### The bulk modulus and shear modulus of crystals that contain potassium, as calculated

For 16 crystals that contain potassium, I calculated the bulk modulus and shear modulus with PBE in SIESTA, and the results are in the table below.

```
crystal                   bulk modulus (GPa)  shear modulus (GPa)
KNa3 (Fm-3m)                               7                 2.52
KNa (CsCl type)                            7                 2.82
K4SnTe4 (P-43m)                           13                 5.49
KNa3I4 (Pm-3m)                            16                 7.94
KTlCl2 (P-3m1)                            22                 8.12
CsK3Cl4 (Pm-3m)                           16                 8.46
K2LiSb (Cmcm)                             15                 8.81
RbK3H4 (Pm-3m)                            14                10.17
K3AuO (Pm-3m)                             23                14.35
K2MgO2 (Immm)                             41                14.95
KNa5Au2O2 (I4/mmm)                        34                21.77
KAuO2 (P2_1/c)                            62                26.35
K2AgAuO4 (P-1)                            60                26.43
K2LiAlF6 (Fm-3m)                          49                28.48
KMnF3 (cubic perovskite)                  74                32.72
KZnF3 (cubic perovskite)                  87                42.01
```

The 3 crystals that contain fluorine have a mean bulk modulus of 70 GPa, and the others one of 25 GPa. Where the bulk modulus is higher, the shear modulus tends to be higher too. Against this, KTlCl2 has a higher bulk modulus than RbK3H4 (22 GPa against 14 GPa), while its shear modulus is lower: 8.12 GPa against 10.17 GPa. Comparing KAuO2 with K2LiAlF6 also breaks the pattern. With 62 GPa, KAuO2 has the higher bulk modulus of the two (against 49 GPa for K2LiAlF6), while its shear modulus of 26.35 GPa is lower than the 28.48 GPa of K2LiAlF6.